Density, mean nearest-neighbour distance and formation energy of crystals that contain tin

We used VASP 6.6.1 with r2SCAN to calculate the density, mean nearest-neighbour distance and formation energy of 7 crystals that contain tin. The table shows the values.

```
crystal    structure  density (g/cm³)  mean nearest-neighbour distance (Å)  formation energy (eV/atom)
Nb6InSn        P-4m2             8.80                                 2.72                      -0.136
ThCoSn         P-62m            10.79                                 2.83                      -0.466
GeSnO4         P-6m2             2.88                                 1.77                      -1.503
WMoSn2O10         Pm             5.10                                 1.85                      -1.777
Sn2OF2      P4_2/nmc             5.62                                 2.23                      -1.979
KSn4P3O12        R3c             3.90                                 1.72                      -2.131
La2TiSnO6        R-3             6.21                                 2.10                      -3.064
```

Crystals with a higher density mostly have a larger mean nearest-neighbour distance as well. KSn4P3O12 and GeSnO4 go against this tendency. The density of KSn4P3O12 is higher (3.90 g/cm³ against 2.88 g/cm³), yet its mean nearest-neighbour distance is smaller (1.72 Å against 1.77 Å). The largest mean nearest-neighbour distance in the table is that of ThCoSn, 2.83 Å. The smallest is that of KSn4P3O12, 1.72 Å.